**Point defects in crystals that contain gallium: maximum gap near the Fermi level and outward shift of the neighbours**

This table collects calculated maximum gap near the Fermi level and outward shift of the neighbours for 17 point defects in crystals that contain gallium, obtained with PBEsol as implemented in VASP 6.6.1.

| crystal | crystal structure | defect | max. gap near the Fermi level (eV) | mean outward shift of neighbours (Å) |
|---|---|---|---|---|
| ScAl2GaN4 | Pm | N vacancy (next to 3 Al and 1 Ga), cell of 31 atoms | 2.167 | 0.03 |
| Al2GaN3 | P3m1 | N vacancy (next to 1 Al and 3 Ga), cell of 23 atoms | 1.693 | -0.07 |
| ScGa2InO6 | P-3m1 | O vacancy (next to 1 Ga and 3 In), cell of 29 atoms | 1.126 | -0.04 |
| AlGaIn2O6 | Cm | In vacancy (4-fold site), cell of 29 atoms | 0.921 | -0.11 |
| Al4Ga4AsP7 | P3m1 | Al vacancy (site 2 of 4), cell of 47 atoms | 0.851 | -0.18 |
| Al5GaAs6 | Pmm2 | Al vacancy (site 3 of 3), cell of 23 atoms | 0.777 | -0.25 |
| Ga2HgSe4 | I-4 | Ga vacancy (site 2 of 2), cell of 34 atoms | 0.685 | -0.59 |
| InGaZnO4 | R3m | O vacancy (next to 1 Ga and 3 Zn), cell of 27 atoms | 0.638 | -0.11 |
| Al3Ga2As2P3 | Cm | As-on-Ga antisite (next to 2 As and 2 P), cell of 30 atoms | 0.632 | 0.14 |
| Ga2CdGeN4 | I-4 | Ge-on-Cd antisite, cell of 32 atoms | 0.614 | -0.06 |
| GaInP2 | R3m | P-on-In antisite, cell of 28 atoms | 0.605 | -0.11 |
| Al2GaSb2As | Imm2 | Sb-on-As antisite, cell of 30 atoms | 0.584 | 0.15 |
| Al2GaSb3 | P3m1 | Ga vacancy, cell of 23 atoms | 0.524 | -0.30 |
| Ga6AsP5 | P3m1 | Ga vacancy (site 6 of 6), cell of 35 atoms | 0.517 | -0.33 |
| GaP | R-3m | Ga-on-P antisite, +0.75% biaxial strain in the (0001) plane, cell of 28 atoms | 0.449 | 0.08 |
| Ga2AsP | P3m1 | Ga-on-P antisite (site 2 of 3), cell of 36 atoms | 0.439 | 0.04 |
| GaBAsP | R3m | B-on-As antisite, −1.2% biaxial strain in the (0001) plane, cell of 28 atoms | 0.343 | -0.31 |

Sorting the entries by outward shift of the neighbours gives no recognizable pattern in the maximum gap near the Fermi level. The maximum gap near the Fermi level ranges from 0.343 eV for the B-on-As antisite in GaBAsP to 2.167 eV for the N vacancy in ScAl2GaN4. The 3 crystals that contain nitrogen have a mean maximum gap near the Fermi level of 1.491 eV, while the others average 0.649 eV.